This table holds calculated band gaps for 10 crystals that contain nitrogen. The method is LDA, the program GPAW 26.7.0. Before these calculations, all structures had been relaxed with rev-vdW-DF2. The mean atomic mass is not a calculated result but follows from the formula.

```
crystal            band gap (eV)  mean atomic mass (u)
BN (wurtzite)                5.3                    12
Al2B2AsN3 (Pmm2)             1.0                    24
FeTe2C2N2 (C2/m)             0.5                    52
GaB3As2N2 (Pmm2)             0.2                    35
AlGaB2N4 (P3m1)              0.0                    22
Al2Ga2AsN3 (P3m1)            0.0                    39
Al2InBN4 (P3m1)              0.0                    29
GaBSbN3 (P3m1)               0.0                    41
AlB3N4 (Pm)                  2.6                    14
AlB3N4 (P-6m2)               2.3                    14
```

- For the 4 crystals that contain gallium, the mean band gap is 0.1 eV. For the rest it is 1.9 eV.
- As a rule, where the band gap is larger, the mean atomic mass is lower.
- Against this tendency, FeTe2C2N2 has a larger band gap than AlGaB2N4 (0.5 eV against 0.0 eV) and yet a higher mean atomic mass (52 u against 22 u).